## Work function, surface energy and density of states near the Fermi level of films that contain oxygen

This brief collects calculated values of work function, surface energy and density of states near the Fermi level for 19 films that contain oxygen. All calculations were done with PBE in Quantum ESPRESSO.

```
crystal	crystal structure	film	work function (eV)	surface energy (J/m²)	DOS within 0.2 eV of the Fermi level (states/eV per atom)
Sr2VO4(001)	I4/mmm	6.4 Å	1.83	0.607	0.41
La2BiO2(100)	I4/mmm	8.2 Å	2.82	0.750	0.31
Y2BiO2(100)	I4/mmm	7.8 Å	3.28	0.893	0.23
BaAgO2(001)	Cmcm	6.6 Å	3.59	0.573	0.43
HfNbO4(101)	P4/mmm	8.7 Å	3.92	0.852	0.76
Fe2NiO3(001)	I4/mmm	13.0 Å	3.93	0.111	0.70
LiO2(001)	Pnnm	3.9 Å	4.23	0.293	0.59
TiTaO4(010)	Cmmm	13.6 Å	4.31	0.406	0.42
Nb2CO(10-10)	R-3m	4.6 Å	4.31	2.219	0.68
Na2SeO(110)	P4/mmm	6.2 Å	4.32	0.284	0.97
HfWO4(010)	Cmmm	3.5 Å	4.63	1.053	0.51
LiFeO2(001)	I4_1/amd	4.2 Å	4.79	0.487	0.26
CoPdSeO(11-20)	R3m	7.9 Å	4.97	0.411	0.72
Ca3Cu2Cl2O4(101)	I4/mmm	7.6 Å	5.34	0.734	0.42
TaNb3O8(010)	Cmmm	3.5 Å	5.41	1.181	0.58
RhRuO4(001)	P2_1/c	7.7 Å	5.42	1.308	0.54
IrWO4(100)	Cmmm	13.2 Å	5.64	1.592	0.50
TiCrO4(010)	Cmmm	6.5 Å	6.02	0.345	0.33
Hf3O8(010)	Cmmm	16.8 Å	6.78	0.623	1.30
```

The highest density of states near the Fermi level in the table belongs to Hf3O8(010), at 1.30 states/eV per atom, and the lowest to Y2BiO2(100), at 0.23 states/eV per atom. In this table, the density of states near the Fermi level and the work function show no clear relation to each other.